# Table of distance to the site's neighbours, density of states near the Fermi level and substitution energy for point defects in crystals that contain silicon

This table covers 8 point defects in crystals that contain silicon. Their distance to the site's neighbours, density of states near the Fermi level and substitution energy were calculated with r2SCAN using the unnamed code.

| crystal | crystal structure | defect | mean distance to neighbours (Å) | DOS within 0.4 eV of the Fermi level (states/eV per atom) | substitution energy (eV) |
|---|---|---|---|---|---|
| ThSiS | I4/mmm | Cl-doped, cell of 30 atoms | 3.00 | 0.23 | 0.565 |
| Zr5Si3 | P6_3/mcm | Ge-doped, cell of 48 atoms | 2.95 | 0.48 | -0.023 |
| Pt2Si3 | P6_3/mmc | As-doped, cell of 40 atoms | 2.69 | 0.28 | 0.561 |
| Zr2HfTiSi4 | Pm | W-doped, cell of 32 atoms | 2.65 | 0.34 | 2.181 |
| NiPdSi | P-62m | Ga-doped, cell of 27 atoms | 2.53 | 0.28 | 0.321 |
| CoNiPt2Si4 | Pm | Fe-doped, cell of 32 atoms | 2.51 | 0.24 | 0.457 |
| LaRhSi | P2_13 | Ga-doped, cell of 24 atoms | 2.43 | 0.49 | 0.841 |
| Si5Pb3 | Pmm2 | B-doped, cell of 32 atoms | 2.23 | 0.21 | 0.293 |

In this set the distance to the site's neighbours is largest for Cl-doped ThSiS (3.00 Å) and smallest for B-doped Si5Pb3 (2.23 Å). Across these crystals, densities of states near the Fermi level and distances to the site's neighbours vary without evident connection. The defects are neutral, and their energies are for atoms exchanged with the pure elements.